### Computed change in volume per atom and maximum atomic spin moment of selected point defects in crystals that contain oxygen

Listed below are 12 point defects in crystals that contain oxygen together with their change in volume per atom and maximum atomic spin moment. All values were obtained from HSE06 calculations performed in the unnamed code.

| crystal | crystal structure | defect | change in volume (%) | max. spin moment of an atom (μB) |
|---|---|---|---|---|
| ZrO2 | P2_1/c | 6.25% Ru | -0.453 | 1.296 |
| SnO2 | P4_2/mnm | Ru-doped, cell of 24 atoms | -1.579 | 1.366 |
| VO2 | P4_2/mnm | Ti-doped, cell of 24 atoms | 0.527 | 0.907 |
| GeO2 | P3_121 | Bi-doped, cell of 27 atoms | 5.412 | 0.247 |
| SiO2 | P3_221 | Na-doped, cell of 27 atoms | 4.650 | 0.412 |
| TiO2 | Pnma | 6.25% Sb | 1.312 | 0.346 |
| CaMoO4 | I4_1/a | P-doped, cell of 24 atoms | 7.949 | 0.399 |
| Ca2PtO4 | Pbam | N-doped, cell of 28 atoms | 0.328 | 0.622 |
| In2O3 | R-3c | 25% Li | 0.689 | 0.641 |
| ScVO4 | I4_1/a | In-doped, cell of 24 atoms | 6.528 | 0.728 |
| HfO2 | P4_2/nmc | 6.25% W | -0.823 | 1.149 |
| CrIn2TeO8 | Cmmm | F-doped, cell of 24 atoms | 1.054 | 2.533 |

P-doped CaMoO4 shows the largest change in volume per atom in the set, 7.949 %, while Ru-doped SnO2 shows the smallest, -1.579 %. As a tendency, the change in volume per atom is smaller for crystals whose maximum atomic spin moment is larger. One case that departs from this is In-doped ScVO4, whose maximum atomic spin moment of 0.728 μB exceeds the 0.346 μB of TiO2 with 6.25% Sb, while its change in volume per atom of 6.528 % is larger than the 1.312 % of TiO2 with 6.25% Sb. F-doped CrIn2TeO8 and N-doped Ca2PtO4 also do not follow the tendency. The maximum atomic spin moment of F-doped CrIn2TeO8 is 2.533 μB and that of N-doped Ca2PtO4 is 0.622 μB, so F-doped CrIn2TeO8 has the larger maximum atomic spin moment. Its change in volume per atom, however, is 1.054 %, which is larger than the 0.328 % of N-doped Ca2PtO4.